Results for crystals of space group P-4m2 that contain arsenic: maximum zone-centre phonon frequency without LO shift, density, minimum direct gap and formation energy

The table lists maximum zone-centre phonon frequency without LO shift, density, minimum direct gap and formation energy for 13 crystals of space group P-4m2 that contain arsenic. All values were calculated with PBEsol in the unnamed plane-wave code.

<table>
<tr><th>crystal</th><th>max. phonon at Γ, no LO shift (cm⁻¹)</th><th>density (g/cm³)</th><th>minimum direct gap (eV)</th><th>formation energy (eV/atom)</th></tr>
<tr><td>Al3AsP2</td><td>461.7</td><td>2.841</td><td>1.344</td><td>−0.527</td></tr>
<tr><td>LiAl3As2Se2</td><td>402.5</td><td>3.599</td><td>1.765</td><td>−0.733</td></tr>
<tr><td>Sc3AgAs2Se2</td><td>280.1</td><td>4.232</td><td>1.352</td><td>−0.874</td></tr>
<tr><td>Al3CuAs2Se2</td><td>393.6</td><td>4.257</td><td>0.922</td><td>−0.508</td></tr>
<tr><td>Al3AgAs2Se2</td><td>392.4</td><td>4.387</td><td>1.004</td><td>−0.487</td></tr>
<tr><td>Ga3AsP2</td><td>372.4</td><td>4.578</td><td>1.256</td><td>−0.372</td></tr>
<tr><td>LiGa3As2Se2</td><td>374.3</td><td>4.772</td><td>0.712</td><td>−0.586</td></tr>
<tr><td>Ga3AlAs4</td><td>375.8</td><td>4.898</td><td>0.737</td><td>−0.342</td></tr>
<tr><td>In3AsP2</td><td>319.8</td><td>5.069</td><td>0.216</td><td>−0.198</td></tr>
<tr><td>AlGa7As8</td><td>380.1</td><td>5.099</td><td>0.576</td><td>−0.327</td></tr>
<tr><td>AlGaIn2As4</td><td>351.4</td><td>5.134</td><td>0.235</td><td>−0.263</td></tr>
<tr><td>Al3AuAs2Se2</td><td>384.1</td><td>5.195</td><td>0.445</td><td>−0.418</td></tr>
<tr><td>ZrTiCo2As2</td><td>297.5</td><td>7.453</td><td>1.388</td><td>−0.903</td></tr>
</table>

In most cases, the crystal with the higher formation energy has the smaller minimum direct gap. Compare Ga3AsP2 with LiGa3As2Se2. The formation energy is −0.372 eV/atom for Ga3AsP2 and −0.586 eV/atom for LiGa3As2Se2. The minimum direct gap is 1.256 eV for Ga3AsP2 and 0.712 eV for LiGa3As2Se2, so Ga3AsP2 has the larger minimum direct gap despite its higher formation energy.